### Crystals with the hcp structure: product of resistivity and mean free path, c-axis Drude plasma energy and density of states near the Fermi level

I calculated the product of resistivity and mean free path, c-axis Drude plasma energy and density of states near the Fermi level of 10 crystals with the hcp structure with PBE, using FLEUR, and the values are collected in the table below. Before these calculations I had relaxed the crystal structures with PBEsol.

| crystal | resistivity × mean free path (×10⁻¹⁶ Ω m²) | c-axis Drude plasma energy (eV) | DOS within 0.2 eV of the Fermi level (states/eV per atom) |
|---|---|---|---|
| Y | 9.87 | 5.2 | 1.942 |
| Sc | 8.64 | 5.1 | 1.935 |
| Lu | 9.38 | 5.5 | 1.625 |
| Fe | 4.12 | 7.7 | 1.183 |
| Ti | 11.36 | 4.0 | 1.052 |
| Zr | 12.65 | 4.5 | 0.998 |
| Hf | 13.53 | 4.4 | 0.783 |
| Re | 5.83 | 8.9 | 0.782 |
| Os | 5.50 | 9.5 | 0.586 |
| Ag | 8.24 | 9.1 | 0.278 |

The c-axis Drude plasma energy ranges from 4.0 eV for Ti up to 9.5 eV for Os. There is a loose tendency for crystals with a higher c-axis Drude plasma energy to have a smaller product of resistivity and mean free path. I'd point out Ag and Fe as a counterexample. Ag has a c-axis Drude plasma energy of 9.1 eV and Fe one of 7.7 eV, while their products of resistivity and mean free path are 8.24 ×10⁻¹⁶ Ω m² and 4.12 ×10⁻¹⁶ Ω m², so the product of resistivity and mean free path of Ag is larger.